# Results for mean nearest-neighbour distance and formation energy of crystals that contain nitrogen

The table lists the mean nearest-neighbour distance and formation energy of 7 crystals that contain nitrogen, as calculated with PBE in VASP. The mean atomic mass in the table is not a result of the calculations but follows from the formula.

```
crystal    structure  mean atomic mass (u)  mean nearest-neighbour distance (Å)  formation energy (eV/atom)
HfTi2TaN4       P3m1                    64                                2.175                     -1.5014
TaV2RuCN3       P3m1                    55                                2.106                     -0.4404
HfTiVN3         C2/c                    53                                2.113                     -1.4742
ZrVN          Pmn2_1                    52                                2.098                     -0.9843
Si4GePbN8         Pm                    36                                1.780                     -0.4379
Ti3Si3N8          Pm                    24                                1.792                     -1.1365
Al5BN6          P3m1                    19                                1.813                     -1.2069
```

Where the mean atomic mass is higher, the mean nearest-neighbour distance is mostly larger too. This tendency is not followed by Si4GePbN8 and Al5BN6. Although Si4GePbN8 has the higher mean atomic mass (36 u, compared with 19 u for Al5BN6), its mean nearest-neighbour distance of 1.780 Å is smaller than the 1.813 Å of Al5BN6.